This table holds calculated distance to the site's neighbours, density of states near the Fermi level and change in volume per atom for 11 point defects in crystals that contain aluminium. The method is HSE12s, and the program is the unnamed code.

```
crystal     crystal structure                      defect  mean distance to neighbours (Å)  DOS within 0.4 eV of the Fermi level (states/eV per atom)  change in volume (%)
AlPd                CsCl type  Ni-doped, cell of 32 atoms                            2.558                                                        0.3                  -1.0
NbAlRu2               Heusler  Si-doped, cell of 32 atoms                            2.618                                                        0.2                  -0.6
Al2Pt            antifluorite  Ir-doped, cell of 24 atoms                            2.518                                                        0.3                  -0.3
Sr3NbAl2O9              P-3m1                    11.1% La                            2.678                                                        0.3                   0.0
TaAlCo2               Heusler  Ir-doped, cell of 32 atoms                            2.649                                                        0.3                   0.5
Al3Cu2                  P-3m1  Ge-doped, cell of 30 atoms                            2.553                                                        0.2                   1.1
TiAlCu2               Heusler  Hf-doped, cell of 32 atoms                            2.681                                                        0.3                   1.3
AlRu                CsCl type                    6.25% Sb                            2.591                                                        0.5                   1.4
AlCuPt2                P4/mmm  Au-doped, cell of 32 atoms                            2.761                                                        0.2                   1.5
Nb2AlC               P6_3/mmc                      25% Cd                            3.099                                                        0.3                   2.8
Ti4AlRu5               P4/mmm                      25% Hf                            2.888                                                        0.2                   3.8
```

A larger change in volume per atom tends to go with a larger distance to the site's neighbours. Against this tendency, the change in volume per atom of Ge-doped Al3Cu2 exceeds that of Si-doped NbAlRu2 (1.1 % against -0.6 %), while its distance to the site's neighbours is smaller: 2.553 Å against 2.618 Å. Of all entries, Nb2AlC with 25% Cd has the largest distance to the site's neighbours (3.099 Å) and Ir-doped Al2Pt the smallest (2.518 Å). Mean distance to the site's neighbours: 2.798 Å for the 3 crystals that contain niobium, 2.650 Å for the rest.